This table contains calculated volume per atom and formation energy for 8 crystals of space group P6_3/mmc. Method: PET-MAD-S 1.6. Code: UPET. The mean atomic mass is not a calculated result. It follows from the chemical formula.

| crystal | mean atomic mass (u) | volume per atom (Å³) | formation energy (eV/atom) |
|---|---|---|---|
| CsCdBr3 | 97.0 | 35.1 | -1.62 |
| GaInSe3 | 84.3 | 24.9 | -0.50 |
| ZrSi | 59.7 | 24.8 | -0.28 |
| Zr2InN | 77.8 | 17.6 | -1.24 |
| ScTaP2 | 72.0 | 17.1 | -1.20 |
| Ti2InC | 55.6 | 15.0 | -0.83 |
| NaF | 21.0 | 14.8 | -2.90 |
| Ti2GeC | 45.1 | 13.3 | -0.92 |

A larger volume per atom mostly goes with a higher mean atomic mass in these crystals. An exception is ZrSi: its volume per atom is larger than that of Zr2InN (24.8 Å³ against 17.6 Å³), yet its mean atomic mass is lower (59.7 u against 77.8 u).